This table covers 13 crystals of two elements. For each, it gives the volume per atom and density. We calculated them with PBE in the unnamed code.

| crystal | volume per atom (Å³) | density (g/cm³) |
|---|---|---|
| Zn4S (P-43m) | 18.36 | 5.3 |
| W3I (P6_3/mmc) | 22.35 | 12.6 |
| Si2Sn (R-3m) | 19.64 | 4.9 |
| Sr2Ca (P4/mmm) | 52.96 | 2.2 |
| TiBr (zinc blende) | 26.87 | 3.9 |
| NaH (P4/nmm) | 14.10 | 1.4 |
| Li3S2 (P6/mmm) | 32.69 | 0.9 |
| Te2Se (Pn-3m) | 40.45 | 4.6 |
| BeMo (zinc blende) | 15.86 | 5.5 |
| Be3I (I4/mmm) | 17.01 | 3.8 |
| Zr3B5 (Pm-3m) | 13.84 | 4.9 |
| Be2Se (Pnnm) | 15.84 | 3.4 |
| AgPb2 (I4/mmm) | 26.95 | 10.7 |

Of all crystals here, Sr2Ca has the largest volume per atom, with 52.96 Å³. At the other end is Zr3B5, with 13.84 Å³. Knowing the density of a crystal here says little about its volume per atom. Density equals mean atomic mass over volume per atom. For u and Å³, a factor of 1.6605 converts the result to g/cm³.